Net spin moments per atom in a set of crystals of three elements

Using mBEEF in VASP, the net spin moments per atom were calculated for 10 crystals of three elements, and these values make up the table below. These calculations start from crystal structures which had been relaxed with PBEsol beforehand. The mean atomic mass in the table is not a result of the calculations, since it follows directly from the chemical formula.

```
crystal	structure	net moment per atom (μB)	mean atomic mass (u)
Ga2CoNi	P4/mmm	0.2	64.27
Ti3VS6	R-3	0.2	38.69
CeAl2Ni	Cmcm	0.2	63.19
Ti3MnS6	R-3	0.3	39.09
GdGa3O6	C2/m	0.7	46.24
FeSnPb	Ima2	0.7	127.25
InFePb	Ima2	0.8	125.95
NdAl2Ni	Cmcm	0.9	64.22
GdGaO3	C2/m	1.4	54.99
Gd3GaO6	Cm	2.1	63.75
```

The mean net spin moment per atom of the other crystals is 0.5 μB, while the 3 that contain oxygen reach a mean of 1.4 μB. Knowing the net spin moment per atom of a crystal in this table does not give a clear indication of its mean atomic mass.